**Calculated elastic constant C11 and volume per atom of crystals that contain tin**

The following table contains calculated elastic constant C11 and volume per atom for 15 crystals that contain tin. The calculations were done with MACE-MPA-0 in MACE. I should add that these results say nothing about whether each crystal can actually be made. Some have not been made and exist only on paper.

| crystal | structure | C11 (GPa) | volume per atom (Å³) |
|---|---|---|---|
| NiCu3Ag2Sn2 | R3m | 133 | 16.003 |
| HgSnS2 | R-3m | 76 | 22.985 |
| CuAg2Sn | P3m1 | 78 | 18.846 |
| Si7SnC8 | P3m1 | 411 | 11.239 |
| BaSn2PbO6 | P4/mmm | 242 | 14.329 |
| FeNiSn2 | P6/mmm | 181 | 17.661 |
| ZnAg2SnS4 | I-42m | 60 | 23.634 |
| HfGe2Sn | R3m | 62 | 28.895 |
| LiTbSn | half-Heusler | 84 | 24.120 |
| NiAgSn | I4/mmm | 108 | 17.871 |
| BeSnSe2 | R-3m | 60 | 20.397 |
| TiSnN2 | R-3m | 238 | 12.928 |
| ZnSn2PbO6 | R3 | 240 | 13.089 |
| La2AgAu4Sn | R-3m | 85 | 23.606 |
| SnSiO3 | R32 | 247 | 11.504 |

Crystals with a higher elastic constant C11 tend to have a smaller volume per atom, although the trend is not without exceptions. For LiTbSn and BeSnSe2, the trend is reversed: LiTbSn has the higher elastic constant C11 of the two (84 GPa and 60 GPa), but the volume per atom of LiTbSn (24.120 Å³) is larger than that of BeSnSe2 (20.397 Å³). The mean elastic constant C11 is 243 GPa among the 3 crystals that contain oxygen and 131 GPa among the others.